The values of density and net spin moment per atom shown here for 11 crystals that contain manganese come from LDA calculations carried out in VASP.

| crystal | density (g/cm³) | net moment per atom (μB) |
|---|---|---|
| Mn2Co4SiSb (R-3m) | 8.953 | 1.17 |
| MnCuP (Pnma) | 7.524 | 0.37 |
| Ti2Nb2MnFe7 (P3m1) | 8.537 | 0.18 |
| Mn2NiAuO4 (Pmmm) | 8.756 | 1.09 |
| MnFe2NiB4 (Pm) | 7.317 | 0.35 |
| MnZn2Ni (P4/mmm) | 8.752 | 0.61 |
| BaMnSO2 (P4/mmm) | 6.051 | 0.00 |
| MnHg (CsCl type) | 13.255 | 0.00 |
| MnPd3B2C2 (P-6m2) | 8.779 | 0.18 |
| Mn2P2O7 (P2_1/c) | 3.937 | 0.91 |
| Sr2ZrMnO6 (P4/mmm) | 5.650 | 0.30 |

Across these crystals, the density and the net spin moment per atom do not appear to be related in any obvious way. Mn2NiAuO4 and MnPd3B2C2 have almost the same density (8.756 g/cm³ and 8.779 g/cm³), but their net spin moment per atom differs clearly: 1.09 μB against 0.18 μB.

The densities are from LDA, which usually gives slightly smaller volumes than measured and hence slightly higher densities.